For 11 crystals that contain iron, we collect here the formation energy and mean nearest-neighbour distance as calculated with PBEsol using Quantum ESPRESSO. Only the mean atomic mass is not computed here. It is fixed by the formula of each crystal.

| crystal | formation energy (eV/atom) | mean atomic mass (u) | mean nearest-neighbour distance (Å) |
|---|---|---|---|
| Hf6FeSb2 (P-62m) | -0.4916 | 152 | 2.7671 |
| TaFe2 (cubic Laves) | -0.2436 | 98 | 2.5087 |
| Sr2FeMoSe6 (Fm-3m) | -0.7147 | 80 | 2.6369 |
| FePdAs2Se2 (P2_1) | -0.3978 | 78 | 2.3532 |
| MnFeNi3Pd3 (P4mm) | -0.1051 | 76 | 2.5135 |
| MnFeNi6 (P4/mmm) | -0.0967 | 58 | 2.4609 |
| LaFeO3 (R-3c) | -2.5012 | 49 | 2.0384 |
| FeSi (rock salt) | 0.2133 | 42 | 2.3224 |
| ZnFe5O8 (F-43m) | -1.3138 | 34 | 1.9357 |
| Fe2GeC4 (spinel) | 1.0605 | 33 | 1.9207 |
| FeCuH4 (Cmmm) | 0.1689 | 21 | 1.6611 |

The mean atomic mass and the mean nearest-neighbour distance tend to rise together, with a higher mean atomic mass generally accompanied by a larger mean nearest-neighbour distance. TaFe2 does not fit this tendency: its mean atomic mass is higher than that of Sr2FeMoSe6 (98 u against 80 u), yet its mean nearest-neighbour distance is smaller (2.5087 Å against 2.6369 Å). At one end of the range sits Hf6FeSb2, with a mean nearest-neighbour distance of 2.7671 Å. At the other end is FeCuH4, with 1.6611 Å.